Notes on crystals that contain oxygen: band gaps

We look at 19 crystals that contain oxygen in this table. The band gaps were calculated with r2SCAN, using VASP 6.6.1. The structures used here come from an earlier relaxation with PBE. The column for mean atomic mass needs no calculation. The formula gives it directly.

```
crystal     structure  band gap (eV)  mean atomic mass (u)
Zr2SiPbO8         I-4           2.44                 45.48
LaScAl2O6       I-42m           3.48                 33.38
TiO2             Pa-3           1.80                 26.62
GeO2             C2/c           3.98                 34.88
Ba2TaRuO6       Fm-3m           0.00                 65.27
LuYO3            P3m1           4.85                 62.37
SrZrAl2O6         R32           3.94                 32.88
Ti2Si2SN4O         Cm           2.28                 25.60
W2SiGeO8         Pmmm           0.00                 49.70
Sr2HfMnO6      P4/mmm           0.00                 50.47
CaLaAlO4         I4mm           3.50                 38.57
Sr4P2O         I4/mmm           1.56                 61.20
BeSO4           F-43m           6.69                 17.51
InGaZnO4          R3m           1.56                 44.85
Sr2OsS2O2        Imm2           0.00                 65.94
ZrWO2             P-6           0.00                 76.77
AlBO3            R-3c           6.76                 17.16
Ti2GeO6          C222           4.08                 29.37
BaTiAlBO6          R3           4.19                 31.90
```

LuYO3 and Sr4P2O have nearly the same mean atomic mass, 62.37 u and 61.20 u. Their band gap differs clearly: 4.85 eV against 1.56 eV. The mean atomic mass and the band gap mostly move in opposite directions here. Where the mean atomic mass is higher, the band gap is usually smaller.

The tendency does not always hold. For LuYO3 the mean atomic mass is 62.37 u, for TiO2 it is 26.62 u. The band gap of LuYO3 is 4.85 eV, which is larger than the 1.80 eV of TiO2. The 5 crystals that contain aluminium have a mean band gap of 4.37 eV. For the others the mean is 2.09 eV.